# Density of states near the Fermi level, mean nearest-neighbour distance, band gap and elastic constant C12 of crystals of space group P4/nmm

The density of states near the Fermi level, mean nearest-neighbour distance, band gap and elastic constant C12 given below were computed for 11 crystals of space group P4/nmm at the PBEsol level, with GPAW used for all runs.

```
crystal,DOS within 0.2 eV of the Fermi level (states/eV per atom),mean nearest-neighbour distance (Å),band gap (eV),C12 (GPa)
CsCdSb,0.100,3.2072,0.000,9.1
SrMgSi,0.105,2.9543,0.000,15.9
CaMgSi,0.123,2.8563,0.000,16.6
WSiGe,0.160,2.6013,0.000,124.6
InBi,0.278,3.1029,0.000,44.3
WSiAs,0.506,2.5578,0.000,164.6
ZrAg,0.560,2.8755,0.000,102.6
MoSeO,0.564,2.2799,0.000,143.3
TaRuN,0.726,2.1153,0.000,280.4
CoAg,0.757,2.5308,0.000,83.4
VRuN,0.778,2.0009,0.000,208.2
```

Of all entries, TaRuN has the highest elastic constant C12, at 280.4 GPa, while CsCdSb has the lowest elastic constant C12, at 9.1 GPa. Elastic constant C12 and mean nearest-neighbour distance run roughly against each other: the crystals with a higher elastic constant C12 mostly have a smaller mean nearest-neighbour distance. Exceptions exist, such as WSiGe compared with CoAg. The elastic constant C12 of WSiGe (124.6 GPa) is higher than that of CoAg (83.4 GPa), but its mean nearest-neighbour distance (2.6013 Å) is larger than 2.5308 Å.

Band gaps calculated with PBEsol are usually smaller than measured ones.